# Crystals that contain zirconium: volume per atom and minimum direct gap

This table covers 8 crystals that contain zirconium. For each of them it gives the volume per atom and minimum direct gap. The values come from SCAN calculations run in VASP 6.6.1.

```
crystal,volume per atom (Å³),minimum direct gap (eV)
BaZrSeO2 (P4/mmm),19.73,2.413
SrZrSeO2 (P4/mmm),18.90,2.739
CaZrSeO2 (P4/mmm),18.40,2.947
BaZr2SnO6 (Amm2),14.71,3.849
Ba2ZrHfO6 (P4/mmm),14.57,4.047
MgZrO3 (P4mm),14.01,3.148
ZrO2 (P4_2/nmc),11.26,4.685
ZrSiO4 (Pmn2_1),10.24,3.066
```

Crystals with a larger minimum direct gap mostly have a smaller volume per atom. Ba2ZrHfO6 does not fit this pattern when set beside ZrSiO4. Its minimum direct gap is larger, 4.047 eV against 3.066 eV. Its volume per atom is larger, 14.57 Å³ against 10.24 Å³. Split the table into the 3 crystals that contain selenium and the others. The mean minimum direct gap is 2.700 eV in the first group. It is 3.759 eV in the second. The minimum direct gap decreases at every step of the series CaZrSeO2 2.947 eV, SrZrSeO2 2.739 eV, BaZrSeO2 2.413 eV. Only one element is replaced, each time by the next one down its group.